Computed outward shift of the neighbours, defect formation energy and maximum shift of a host atom of point defects in crystals that contain oxygen

Listed are 13 point defects in crystals that contain oxygen with their outward shift of the neighbours, defect formation energy and maximum shift of a host atom, as calculated in MACE with MACE-MPA-0+D3(BJ).

| crystal | crystal structure | defect | mean outward shift of neighbours (Å) | defect formation energy (eV) | max. shift of a host atom (Å) |
|---|---|---|---|---|---|
| ZrHfO4 | Pc | Hf-on-Zr antisite, cell of 24 atoms | -0.02 | -0.624 | 0.03 |
| SnO2 | P4_2/mnm | O vacancy, cell of 23 atoms | -0.05 | 4.630 | 0.12 |
| Mg2SnO4 | spinel | Mg vacancy, cell of 27 atoms | 0.12 | 8.998 | 0.14 |
| LiNbGeO5 | Pnma | Li-on-Nb antisite, cell of 32 atoms | 0.02 | 10.926 | 0.20 |
| Si3SnO8 | Cmmm | O vacancy (next to 3 Si), cell of 23 atoms | 0.15 | 6.896 | 0.23 |
| ZrTi3O8 | Cmmm | Ti vacancy (site 2 of 2), cell of 23 atoms | 0.16 | 14.772 | 0.25 |
| Bi2SeO5 | Aem2 | O vacancy (site 4 of 6), cell of 31 atoms | -0.06 | 2.621 | 0.33 |
| TiO2 | P4_2/mnm | O vacancy, −1.2% biaxial strain in the (001) plane, cell of 23 atoms | 0.28 | 0.143 | 0.34 |
| SiO2 | C2 | O vacancy (site 5 of 5), cell of 23 atoms | -0.16 | 5.712 | 0.38 |
| LiTaO3 | R3c | Ta vacancy, cell of 39 atoms | 0.23 | 17.966 | 0.41 |
| Sr2HfSnO6 | I4/m | Hf-on-Sr antisite, cell of 30 atoms | -0.22 | 3.417 | 0.44 |
| MgZnO2 | P3m1 | Mg vacancy, cell of 35 atoms | 0.23 | 6.981 | 0.49 |
| HfSnO4 | Cmmm | O vacancy (next to 2 Hf and 1 Sn), cell of 23 atoms | -0.12 | 5.191 | 0.72 |

In this set, defect formation energy and maximum shift of a host atom appeared unrelated. In maximum shift of a host atom, the table spanned 0.03 Å (the Hf-on-Zr antisite in ZrHfO4) to 0.72 Å (the O vacancy in HfSnO4).

The energies listed are for neutral defects, where atoms were exchanged with the pure elements.